### Calculated defect formation energy, outward shift of the neighbours and maximum shift of a host atom of silicon vacancies in crystals that contain silicon

This page collects defect formation energy, outward shift of the neighbours and maximum shift of a host atom for 13 silicon vacancies in crystals that contain silicon. All values come from PBEsol calculations in VASP 6.6.1.

```
crystal	crystal structure	defect	defect formation energy (eV)	mean outward shift of neighbours (Å)	max. shift of a host atom (Å)
SiGeO4	Pmmm	Si vacancy (site 1 of 2), cell of 35 atoms	14.269	0.1	0.20
Si2GeSnO8	Cmm2	Si vacancy (site 2 of 2), cell of 23 atoms	13.911	0.1	0.22
TiSiC2	P3m1	Si vacancy (site 3 of 4), cell of 47 atoms	7.541	0.4	0.54
Si4SnC5	R3m	Si vacancy (site 1 of 4), cell of 39 atoms	7.398	0.2	0.37
Si5SnC6	P3m1	Si vacancy (site 2 of 5), cell of 47 atoms	7.221	0.3	0.31
MgSiP2	I-42d	Si vacancy, cell of 31 atoms	3.767	-0.5	1.40
LaMnSi	P4/nmm	Si vacancy, cell of 23 atoms	3.538	-0.1	0.12
Si2GeC	P3m1	Si vacancy (site 5 of 6), cell of 35 atoms	2.840	0.4	0.50
Si7Ge	P3m1	Si vacancy (site 3 of 7), cell of 31 atoms	2.532	0.4	0.67
Si	R-3	Si vacancy (site 1 of 2), −1% biaxial strain in the (0001) plane, cell of 31 atoms	2.309	-0.4	1.14
ZrSiS	Cmme	Si vacancy, +1.6% biaxial strain in the (110) plane, cell of 23 atoms	2.265	0.0	0.07
Ni2Si	Pnma	Si vacancy, cell of 23 atoms	0.674	0.0	0.19
Si4GeC3	Amm2	Si vacancy (next to 2 C), cell of 31 atoms	0.035	0.1	0.53
```

For maximum shift of a host atom, the values run between 0.07 Å for the Si vacancy in ZrSiS and 1.40 Å for the Si vacancy in MgSiP2. We find no clear link between outward shift of the neighbours and maximum shift of a host atom in these data.